# Crystals of space group Im-3m compared by mean nearest-neighbour distance, shear modulus, transverse speed of sound and heat capacity at 300 K

Here we look at 8 crystals of space group Im-3m. For each one, the mean nearest-neighbour distance, shear modulus, transverse speed of sound and heat capacity at 300 K were computed with PET-OMAD-S, using UPET 0.3.1, and the results are collected in the table.

| crystal | mean nearest-neighbour distance (Å) | shear modulus (GPa) | transverse speed of sound (km/s) | isobaric heat capacity at 300 K (J/(K·mol of atoms)) |
|---|---|---|---|---|
| YSc3Ag4 | 2.97 | 29.76 | 2.105 | 24.83 |
| Sc3ZrRu4 | 2.75 | 59.21 | 2.693 | 23.65 |
| Sc4CuRu3 | 2.75 | 53.07 | 2.733 | 23.73 |
| Sc3AlIr4 | 2.72 | 84.11 | 2.592 | 23.27 |
| Mg4AuRh3 | 2.70 | 52.86 | 2.524 | 23.38 |
| Ti4Fe3Re | 2.57 | 86.00 | 3.152 | 22.93 |
| Al4Ni3Os | 2.51 | 85.65 | 3.264 | 22.60 |
| Al4Co3Os | 2.49 | 123.59 | 3.862 | 21.96 |

Of all the crystals listed, Al4Co3Os has the highest shear modulus and YSc3Ag4 the lowest shear modulus, with 123.59 GPa and 29.76 GPa. In this table, heat capacity at 300 K and shear modulus tend to pull against each other, with a higher heat capacity at 300 K in most cases pairing with a lower shear modulus. The trend breaks for Sc3ZrRu4 and Mg4AuRh3: Sc3ZrRu4 has a higher heat capacity at 300 K (23.65 J/(K·mol of atoms), against 23.38 J/(K·mol of atoms) for Mg4AuRh3), but the shear modulus of Sc3ZrRu4 is higher, at 59.21 GPa against 52.86 GPa. A mean shear modulus of 97.78 GPa for the 3 crystals that contain aluminium stands against 56.18 GPa for all the others.